For 7 crystals that contain oxygen, we calculated the formation energy and effective electron mass with PBE in VASP, and the results are gathered in the table below.

```
crystal             formation energy (eV/atom)  electron mass (mₑ)
MoTeO6 (I4/m)                            −1.32               0.318
ScIn3O6 (Pc)                             −2.01               0.249
MgZnO2 (Pm)                              −2.01               0.272
BaCaSn2O6 (Imm2)                         −2.17               0.328
VAl2SbO8 (P3m1)                          −2.25               0.972
BaZrAl2O6 (P4/mmm)                       −2.87               0.634
Lu2O3 (C2/m)                             −3.48               0.387
```

Among these crystals, VAl2SbO8 has the largest effective electron mass, at 0.972 mₑ, and ScIn3O6 the smallest effective electron mass, at 0.249 mₑ. Crystals with a higher formation energy mostly have a smaller effective electron mass, although this is a tendency rather than a strict rule. An exception appears with VAl2SbO8 and Lu2O3. The effective electron mass of VAl2SbO8 is larger (0.972 mₑ, against 0.387 mₑ for Lu2O3), even though VAl2SbO8 has the higher formation energy (−2.25 eV/atom, against −3.48 eV/atom).